The gap between filled and empty levels and distance to the site's neighbours below were calculated for 9 point defects in crystals that contain fluorine with PBE, using CP2K.

| crystal | crystal structure | defect | gap between filled and empty levels (eV) | mean distance to neighbours (Å) |
|---|---|---|---|---|
| K2TiF6 | P-3m1 | Tl-doped, cell of 27 atoms | 4.077 | 3.03 |
| PbF2 | fluorite | Na-doped, cell of 24 atoms | 0.000 | 2.64 |
| BaSrF4 | R-3m | Ca-doped, cell of 24 atoms | 6.266 | 2.51 |
| CaF2 | I4/mmm | Sc-doped, +1% biaxial strain in the (001) plane, cell of 24 atoms | 0.050 | 2.35 |
| CdF2 | fluorite | In-doped, cell of 24 atoms | 0.000 | 2.29 |
| NaYF4 | R-3m | Sc-doped, cell of 24 atoms | 5.859 | 2.21 |
| YF3 | ReO3 type | Mn-doped, cell of 32 atoms | 0.000 | 2.02 |
| LuSc2F9 | Cmmm | Al-doped, cell of 24 atoms | 5.863 | 1.87 |
| MgZnF4 | Cmmm | Al-doped, −2% biaxial strain in the (001) plane, cell of 24 atoms | 0.000 | 1.86 |

At 3.03 Å, the distance to the site's neighbours of Tl-doped K2TiF6 is the largest in the table. At 1.86 Å, that of Al-doped MgZnF4 is the smallest. No clear trend connects distance to the site's neighbours with gap between filled and empty levels in this table. Al-doped LuSc2F9 and Al-doped MgZnF4 have nearly the same distance to the site's neighbours (1.87 Å and 1.86 Å) but clearly different gap between filled and empty levels: 5.863 eV against 0.000 eV.